**Work function and density of states near the Fermi level of films with (110) faces**

Using LDA in CP2K 2026.2, work function and density of states near the Fermi level were calculated for 13 films with (110) faces, and the table gives the results. All structures come from an earlier relaxation with PBEsol, a different method.

| crystal | crystal structure | film | work function (eV) | DOS within 0.2 eV of the Fermi level (states/eV per atom) |
|---|---|---|---|---|
| CrB4(110) | Immm | 9.7 Å | 5.506 | 0.328 |
| Al2Cu(110) | antifluorite | 6.1 Å | 4.622 | 0.436 |
| TiSiGe(110) | F222 | 4.2 Å | 3.948 | 0.512 |
| CoNiSi4(110) | I4_1/amd | 5.7 Å | 5.050 | 0.581 |
| TiVGe4(110) | F222 | 4.2 Å | 4.615 | 0.591 |
| FeNiB(110) | Fmmm | 5.3 Å | 4.640 | 0.719 |
| Mn2CdSi(110) | P4/mmm | 7.7 Å | 4.533 | 0.739 |
| MnAl(110) | P4/mmm | 11.6 Å | 4.716 | 0.754 |
| TiCo2Sn(110) | Heusler | 8.5 Å | 4.470 | 0.782 |
| MnGa(110) | P4/mmm | 7.6 Å | 4.727 | 0.823 |
| Al3CoNi2(110) | P4/mmm | 4.0 Å | 4.782 | 0.867 |
| MnZn(110) | CsCl type | 8.3 Å | 4.787 | 0.922 |
| Ti4CO(110) | – | 7 Å, Ti at the surface | 3.089 | 1.257 |

Across the table, the work function and the density of states near the Fermi level vary without a clear connection. Taking the 4 crystals that contain titanium as one group, their mean work function is 4.030 eV, against 4.818 eV for the rest. Of the crystals in the table, CrB4(110) has the largest work function, 5.506 eV, and Ti4CO(110) the smallest work function, 3.089 eV.